Calculated values of density and lattice parameter a for crystals of space group P-43m that contain tellurium

We calculated the density and lattice parameter a of 14 crystals of space group P-43m that contain tellurium with PBE as implemented in VASP 6.6.1, and the values are collected in the table. Unlike the other columns, the mean atomic mass was derived from the chemical formula rather than from the calculations.

```
crystal   density (g/cm³)  mean atomic mass (u)  a (Å)
Mg3BeTe4             3.93                 74.04  6.304
SiTe7                4.54                115.16  6.960
Be4Te3S              4.56                 56.36  5.475
ZnBe3Te4             5.23                 75.35  5.763
Zn3BeTe4             5.34                 89.44  6.058
MgTe4                5.45                106.94  5.462
BeCd3Te4             5.50                107.08  6.372
Cd3HgTe4             5.98                131.03  6.627
CdTe4                6.09                124.56  5.538
HfTe4                6.49                137.78  5.607
BiTe4                6.53                143.88  5.677
Tl4Te                7.50                189.02  5.938
Bi4Te                7.91                192.70  5.871
HgTe                 9.35                164.09  6.155
```

The data gave no indication that the lattice parameter a and the density were related. The largest lattice parameter a in the set belonged to SiTe7, at 6.960 Å, while MgTe4 had the smallest lattice parameter a, at 5.462 Å.